Values of Young's modulus, bulk modulus and net spin moment per atom for 10 crystals of three elements follow. They were calculated with PBE in the unnamed plane-wave code.

| crystal | structure | Young's modulus (GPa) | bulk modulus (GPa) | net moment per atom (μB) |
|---|---|---|---|---|
| ZnCuO2 | P3m1 | 88 | 128.1 | 0.08 |
| FeNiF4 | Cmmm | 90 | 103.3 | 0.38 |
| InFe2Co | P4/mmm | 150 | 145.7 | 1.56 |
| CoW2Si | F-43m | 156 | 243.2 | 0.22 |
| Mn2AlGa | Pmmm | 192 | 131.2 | 1.21 |
| Mg3CuO4 | P2/m | 199 | 153.7 | 0.04 |
| TaRuO4 | Cmmm | 205 | 228.8 | 0.16 |
| AlFeCo2 | P4/mmm | 254 | 185.9 | 1.22 |
| CrWO6 | P4/mmm | 285 | 208.6 | 0.02 |
| VFeB2 | Amm2 | 461 | 264.6 | 0.44 |

The bulk modulus does not follow the net spin moment per atom in any clear way here. InFe2Co has the largest net spin moment per atom (1.56 μB), CrWO6 the smallest net spin moment per atom (0.02 μB). The mean net spin moment per atom is 0.07 μB among the 4 crystals that contain oxygen and 0.84 μB among the others.